Table of minimum direct gaps for crystals of space group P3m1

The values in the table are computed ones: the minimum direct gaps of 10 crystals of space group P3m1, from LDA runs in GPAW. Before these calculations, the structures had already been relaxed with r2SCAN. The mean atomic mass in the table is not a result of the calculations but follows directly from the formula.

\begin{tabular}{lrr}
\hline
crystal & mean atomic mass (u) & minimum direct gap (eV) \\
\hline
AlBN2 & 16.5 & 5.24 \\
TiSiC2 & 25.0 & 1.01 \\
ZrSi5C6 & 25.3 & 0.96 \\
MgZn3O4 & 35.6 & 1.15 \\
ScGaN2 & 35.7 & 2.27 \\
Zn8Se3S5 & 57.5 & 1.24 \\
SrAlSnH & 58.6 & 1.23 \\
Mg5Hg3SeS7 & 64.2 & 0.56 \\
Mg3HgTe2S2 & 74.1 & 0.39 \\
Zr2HfPb3O9 & 75.1 & 2.96 \\
\hline
\end{tabular}

The minimum direct gap spans the range from 0.39 eV for Mg3HgTe2S2 to 5.24 eV for AlBN2. We looked for a trend between the minimum direct gap and the mean atomic mass here and found none worth stating. Of the crystals in the table, 3 contain magnesium. Their mean minimum direct gap is 0.70 eV, while the others have a mean of 2.13 eV.